# Mean nearest-neighbour distance and formation energy for crystals that contain lanthanum

The mean nearest-neighbour distance and formation energy of 16 crystals that contain lanthanum were calculated with PET-OMat-S in UPET and are listed below.

| crystal | structure | mean nearest-neighbour distance (Å) | formation energy (eV/atom) |
|---|---|---|---|
| La3Ni2B2N3 | I4/mmm | 2.0545 | -1.07 |
| LaYTa2S8 | Cm | 2.4547 | -1.30 |
| La2Ni4Si3Ge | Amm2 | 2.5064 | -0.76 |
| LaLuN2 | P4/mmm | 2.5229 | -1.49 |
| LaNi2Ge2 | I4/mmm | 2.5639 | -0.69 |
| LaCoGe2 | Cmcm | 2.5700 | -0.68 |
| LaIr2Si2 | P4/nmm | 2.6096 | -1.03 |
| La2Pt2SiGe | Imm2 | 2.7035 | -1.13 |
| Li2La2Si2Sn | Cmc2_1 | 2.7871 | -0.59 |
| LaYS3 | P3m1 | 2.7950 | -2.07 |
| LaAuGe | P6_3mc | 2.8192 | -0.90 |
| KLaPt2Sb2 | Pmm2 | 2.8786 | -0.74 |
| LaOs3Pb2 | P6/mmm | 2.8819 | 0.60 |
| La3LuS4 | Pm-3m | 2.8875 | -2.03 |
| RbLaCl4 | R-3m | 2.9456 | -2.46 |
| LaGa3Te4 | I422 | 2.9598 | -0.57 |

Sorting by mean nearest-neighbour distance gives no clear order in the formation energy. KLaPt2Sb2 and LaOs3Pb2: mean nearest-neighbour distance 2.8786 Å and 2.8819 Å, formation energy -0.74 eV/atom and 0.60 eV/atom. Almost equal in the one, clearly apart in the other. The mean nearest-neighbour distance is largest for LaGa3Te4 (2.9598 Å) and smallest for La3Ni2B2N3 (2.0545 Å).